**Density and volume per atom of crystals that contain copper**

The table covers 19 crystals that contain copper. Its columns give the density and volume per atom, as calculated with PBEsol in VASP 6.6.1. The mean atomic mass depends only on the formula. The calculations do not affect it.

```
crystal        structure  density (g/cm³)  volume per atom (Å³)  mean atomic mass (u)
Cu3Au5            I4/mmm             16.2                15.044                   147
CoCuW2            P4/mmm             15.4                13.228                   123
CuPtMo2             Pmm2             13.2                14.220                   113
Cu3Ir             I4/mmm             13.1                12.166                    96
Cu3Ag3GeSn          Pmm2              9.5                15.431                    88
InCu2Ag             P3m1              9.2                15.726                    87
CrFeCo3Cu3         P-4m2              9.1                10.836                    59
Ti2AlNiCu12         Fmm2              8.2                11.992                    59
InCuAgSn            P3m1              8.1                20.820                   101
CdCu4HgSn2Te8       Amm2              6.4                29.536                   114
Cu3AsSe4              Pc              5.9                20.315                    73
GaIn2Cu3Se6        P-4m2              5.7                23.259                    80
Cu4SeO             P-43m              5.7                17.017                    58
Sc2InCu3O6          C2/m              5.2                13.001                    41
MgCu2GeSe4           I-4              5.0                22.325                    67
Al10Co2Cu2Ir        P4mm              5.0                15.605                    47
BeCuO2             I-42d              5.0                 8.706                    26
Al6CoCu            P-6m2              4.1                14.476                    36
CuCSN             P6_3mc              3.0                16.646                    30
```

These crystals show no clear trend in the density with the volume per atom. To obtain the density, divide the mean atomic mass by the volume per atom. For mass in u and volume in Å³, a factor of 1.6605 converts the result to g/cm³. The volume per atom is almost equal for CoCuW2 (13.228 Å³) and Sc2InCu3O6 (13.001 Å³). The density is not: 15.4 g/cm³ against 5.2 g/cm³. The smallest volume per atom is found for BeCuO2, with 8.706 Å³. The largest is found for CdCu4HgSn2Te8, with 29.536 Å³.